Table: mean nearest-neighbour distance and net spin moment per atom of crystals that contain gadolinium

Below are 12 crystals that contain gadolinium. Their mean nearest-neighbour distance and net spin moment per atom come from calculations with PBE, run in the unnamed code. Keep in mind that the mean atomic mass is fixed by the formula. It is not an outcome of the calculations.

<table>
<tr><th>crystal</th><th>mean atomic mass (u)</th><th>mean nearest-neighbour distance (Å)</th><th>net moment per atom (μB)</th></tr>
<tr><td>Gd3Sc4InO12 (P3m1)</td><td>48</td><td>2.21</td><td>1.050</td></tr>
<tr><td>GdScO3 (Pnma)</td><td>50</td><td>2.14</td><td>1.400</td></tr>
<tr><td>GdGaO3 (R3c)</td><td>55</td><td>2.03</td><td>1.400</td></tr>
<tr><td>Gd2LuScO6 (P2_1/c)</td><td>63</td><td>2.16</td><td>1.400</td></tr>
<tr><td>Gd4Lu3ScO12 (P-1)</td><td>70</td><td>2.19</td><td>1.400</td></tr>
<tr><td>GdLuO3 (Pnma)</td><td>76</td><td>2.22</td><td>1.400</td></tr>
<tr><td>CeGd3O4 (Amm2)</td><td>84</td><td>2.34</td><td>3.037</td></tr>
<tr><td>EuGdO2 (R3m)</td><td>85</td><td>2.30</td><td>3.619</td></tr>
<tr><td>LaGdGe2Sn2 (I-4m2)</td><td>113</td><td>2.87</td><td>1.175</td></tr>
<tr><td>GdMgHgPt (F-43m)</td><td>144</td><td>3.03</td><td>1.782</td></tr>
<tr><td>GdCdHgPt (F-43m)</td><td>166</td><td>3.05</td><td>1.789</td></tr>
<tr><td>La3GdPt4Bi4 (P-43m)</td><td>183</td><td>2.98</td><td>0.584</td></tr>
</table>

On the whole, a higher mean atomic mass goes with a larger mean nearest-neighbour distance in this table. A few crystals may not follow this. Not every pair fits. Compare GdGaO3 (mean atomic mass 55 u, mean nearest-neighbour distance 2.03 Å) with Gd3Sc4InO12 (mean atomic mass 48 u, mean nearest-neighbour distance 2.21 Å). The mean atomic mass is higher for GdGaO3, and yet the mean nearest-neighbour distance is smaller. GdCdHgPt has the largest mean nearest-neighbour distance in the table, 3.05 Å. At the other end, GdGaO3 has the smallest mean nearest-neighbour distance, 2.03 Å.